For 9 crystals that contain oxygen, the mean nearest-neighbour distance and density given here were obtained from calculations with MACE-MPA-0, performed in MACE. The column for mean atomic mass is derived from the composition of each crystal rather than from the calculations.

| crystal | structure | mean atomic mass (u) | mean nearest-neighbour distance (Å) | density (g/cm³) |
|---|---|---|---|---|
| Cd4Bi2O | I4/mmm | 126.2 | 2.5638 | 8.7 |
| Ba4Zr5SnO15 | Cmmm | 54.6 | 2.2910 | 5.9 |
| Y2O3 | Pccn | 45.2 | 2.2326 | 4.9 |
| LiZn2O3 | C2/c | 30.9 | 2.0820 | 5.4 |
| MnCdGeO4 | Imma | 43.4 | 2.0046 | 5.7 |
| YNbO4 | P2/c | 41.0 | 1.9945 | 5.3 |
| MgZn2O3 | Cmc2_1 | 33.8 | 1.9944 | 4.6 |
| Sc2TiAlO6 | P4/mmm | 26.1 | 1.9885 | 4.0 |
| TaPO5 | P4/nmm | 41.7 | 1.6210 | 5.7 |

The table shows a tendency for the mean atomic mass to increase along with the density, such that crystals with a higher density mostly have a higher mean atomic mass. A counterexample is provided by LiZn2O3 and Y2O3. With a density of 5.4 g/cm³, LiZn2O3 exceeds the 4.9 g/cm³ of Y2O3 in this respect, yet its mean atomic mass is lower: 30.9 u, as opposed to 45.2 u for Y2O3.

Although the atoms of Y2O3 are heavier, it is the less dense of the two, because they occupy more space: a volume per atom of 15.202 Å³ against 9.603 Å³ for LiZn2O3. Since density equals the mean atomic mass divided by the volume per atom, this larger volume accounts for the result. Among the crystals in the table, Cd4Bi2O has the highest density, at 8.7 g/cm³, and Sc2TiAlO6 has the lowest density, at 4.0 g/cm³.